# Calculated values of density of states near the Fermi level, lattice parameter a and Fermi velocity for crystals of the CsCl type

This table collects our SCAN results for the density of states near the Fermi level, lattice parameter a and Fermi velocity of 11 crystals of the CsCl type. We run all calculations in VASP 6.6.1.

```
crystal  DOS within 0.2 eV of the Fermi level (states/eV per atom)   a (Å)  mean Fermi velocity (×10⁵ m/s)
TiRh                                                           1.4  3.0831                            3.58
TiPd                                                           1.4  3.1463                            3.85
CoPt                                                           0.7  3.0012                            4.60
GaRu                                                           0.8  2.9825                            5.24
ScAg                                                           0.7  3.3931                            5.79
ZrRh                                                           0.8  3.2668                            5.84
LaAg                                                           0.7  3.7931                            5.92
YAg                                                            0.6  3.6069                            6.28
WMo                                                            0.5  3.1462                            6.79
ZrOs                                                           0.2  3.2578                            9.74
GaIn                                                           0.4  3.5448                           15.02
```

- TiRh gives the lowest Fermi velocity we find in this table, 3.58 ×10⁵ m/s, while GaIn gives the highest Fermi velocity, 15.02 ×10⁵ m/s.
- Sorting the rows by Fermi velocity shows that the density of states near the Fermi level mostly drops along the way, so a higher Fermi velocity tends to mean a lower density of states near the Fermi level.
- ZrRh and CoPt go against this tendency: ZrRh has the higher Fermi velocity (5.84 ×10⁵ m/s against 4.60 ×10⁵ m/s), yet its density of states near the Fermi level is higher, 0.8 states/eV per atom against 0.7 states/eV per atom.